The following values of density of states near the Fermi level and defect formation energy were obtained by calculation for 12 sulfur vacancies. All calculations used PBE+D3(BJ) as implemented in GPAW 26.7.0.

```
crystal,crystal structure,defect,DOS within 0.4 eV of the Fermi level (states/eV per atom),defect formation energy (eV)
GeSeS,P2/m,"S vacancy, cell of 23 atoms",0.230,0.88
ReMoSn2S8,P3m1,"S vacancy (site 2 of 8), cell of 35 atoms",0.326,1.25
PdPtTe2S2,Pm,"S vacancy (next to 2 Pd and 1 Pt), cell of 23 atoms",0.378,1.61
PtSnSe3S,P3m1,"S vacancy, cell of 23 atoms",0.205,1.77
FeS,P4/nmm,"S vacancy, cell of 31 atoms",0.632,2.92
TaMo3Te3S5,Pm,"S vacancy (site 4 of 5), cell of 23 atoms",0.294,3.09
NbWMo2S8,Pmm2,"S vacancy (next to 2 Mo and 1 Nb), cell of 23 atoms",0.243,3.12
TaMoSeS3,P3m1,"S vacancy (site 3 of 3), cell of 23 atoms",0.236,3.20
TiTaSnS6,P3m1,"S vacancy (site 3 of 6), cell of 35 atoms",0.276,3.37
TaW3Se4S4,P3m1,"S vacancy (site 3 of 4), cell of 35 atoms",0.211,3.81
TaWSe2S2,P3m1,"S vacancy (next to 3 W), cell of 23 atoms",0.409,3.98
NbWSe2S2,P-6m2,"S vacancy, cell of 23 atoms",0.484,4.00
```

Of all entries, the S vacancy in FeS has the highest density of states near the Fermi level (0.632 states/eV per atom) and the S vacancy in PtSnSe3S the lowest (0.205 states/eV per atom). The defect formation energy does not follow the density of states near the Fermi level in any evident way here.

The defects considered carry no charge, and the pure elements serve as the reference for added or removed atoms.